Elastic constant C11, band gap, elastic constant C33 and maximum zone-centre phonon frequency without LO shift of crystals that contain caesium

For 12 crystals that contain caesium the elastic constant C11, band gap, elastic constant C33 and maximum zone-centre phonon frequency without LO shift were computed with PBEsol, using Quantum ESPRESSO, and the results are listed below.

| crystal | C11 (GPa) | band gap (eV) | C33 (GPa) | max. phonon at Γ, no LO shift (cm⁻¹) |
|---|---|---|---|---|
| CsRbI2 (P-3m1) | 13.28 | 3.79 | 19.2 | 81.8 |
| CsNa2 (P6_3/mmc) | 8.32 | 0.00 | 9.2 | 113.7 |
| Cs3BrCl2 (P-6m2) | 17.75 | 4.48 | 27.6 | 144.5 |
| CsSr2AsI2 (P-6m2) | 37.32 | 0.61 | 47.7 | 166.6 |
| CsGeCl3 (R3m) | 26.44 | 1.19 | 22.0 | 168.0 |
| Cs2ClF (R-3m) | 26.79 | 5.07 | 29.1 | 173.4 |
| CsLiSe (P4/nmm) | 41.05 | 2.40 | 28.4 | 347.9 |
| CsKHCl (P4mm) | 24.75 | 2.87 | 21.0 | 533.6 |
| CsLaMoO5 (P4/nmm) | 102.41 | 3.07 | 34.6 | 876.5 |
| Cs3NbO8 (I-42m) | 64.70 | 2.90 | 41.6 | 909.4 |
| CsNO3 (R3m) | 27.89 | 3.23 | 10.4 | 1358.0 |
| CsHF2 (I4/mcm) | 30.95 | 6.59 | 40.7 | 1759.7 |

In most cases, a crystal whose elastic constant C33 is higher also has an elastic constant C11 that is higher. An example that does not fit is Cs3BrCl2 against CsNO3: 27.6 GPa against 10.4 GPa in elastic constant C33, but 17.75 GPa against 27.89 GPa in elastic constant C11, so the elastic constant C11 of Cs3BrCl2 is lower. The elastic constant C33 is highest for CsSr2AsI2, with 47.7 GPa, and lowest for CsNa2, with 9.2 GPa. Keep in mind that PBEsol usually gives band gaps smaller than measured values.